We calculated the Fermi velocities of 10 crystals of two elements with PBE+D3, using GPAW 26.7.0. The results are shown in the table below. The crystal structures used here were relaxed beforehand with a different method, PBEsol. The mean atomic mass is given for reference. It follows from the formula and is not something the calculations produce.

| crystal | mean atomic mass (u) | mean Fermi velocity (×10⁵ m/s) |
|---|---|---|
| AlPb (C2/m) | 117.09 | 11.187 |
| ZnCu (CsCl type) | 64.46 | 13.568 |
| NaIn (Pmmn) | 68.91 | 7.984 |
| Al2Cu (antifluorite) | 39.17 | 11.828 |
| Be2B (antifluorite) | 9.61 | 9.986 |
| CuAu3 (Cu3Au type) | 163.61 | 9.097 |
| NaCd (Pmmn) | 67.70 | 9.354 |
| MgPb (C2/m) | 115.75 | 9.379 |
| LiPb (CsCl type) | 107.07 | 14.000 |
| Li3Cd (Fm-3m) | 33.31 | 8.094 |

The mean atomic mass and the Fermi velocity show no clear connection in these results. Of all the crystals in the table, LiPb has the highest Fermi velocity, at 14.000 ×10⁵ m/s, and NaIn has the lowest Fermi velocity, at 7.984 ×10⁵ m/s.